Crystals that contain tellurium: calculated mean nearest-neighbour distance, c-axis lattice thermal conductivity at 300 K, maximum zone-centre phonon frequency without LO shift and minimum direct gap

For 8 crystals that contain tellurium, we calculated the mean nearest-neighbour distance, c-axis lattice thermal conductivity at 300 K, maximum zone-centre phonon frequency without LO shift and minimum direct gap with r2SCAN, using the unnamed code, and the results are collected in the table below.

| crystal | mean nearest-neighbour distance (Å) | c-axis lattice thermal conductivity at 300 K (W/(m K)) | max. phonon at Γ, no LO shift (cm⁻¹) | minimum direct gap (eV) |
|---|---|---|---|---|
| In2CuAgTe4 (I-4) | 2.674 | 3 | 170 | 0.44 |
| RbInTe2 (I4/mcm) | 3.058 | 2 | 185 | 1.73 |
| ZnCdTe2 (P3m1) | 2.710 | 3 | 189 | 1.24 |
| MgCu2GeTe4 (I-42m) | 2.611 | 6 | 262 | 0.39 |
| Cd6Te3Se2S (P3m1) | 2.687 | 3 | 273 | 0.57 |
| Mg2ZnCd2Te5 (R3m) | 2.761 | 4 | 279 | 1.57 |
| Zn2TeS (R3m) | 2.415 | 10 | 296 | 0.78 |
| Al2CuAgTe4 (I-4) | 2.632 | 4 | 320 | 1.56 |

Of all the entries, Zn2TeS reaches the highest c-axis lattice thermal conductivity at 300 K, 10 W/(m K), whereas RbInTe2 shows the lowest, 2 W/(m K). Crystals with a higher c-axis lattice thermal conductivity at 300 K tend to have a smaller mean nearest-neighbour distance. The trend does not hold for Mg2ZnCd2Te5 and In2CuAgTe4. Although the c-axis lattice thermal conductivity at 300 K of Mg2ZnCd2Te5, 4 W/(m K), is higher than that of In2CuAgTe4, 3 W/(m K), its mean nearest-neighbour distance is larger, at 2.761 Å against 2.674 Å.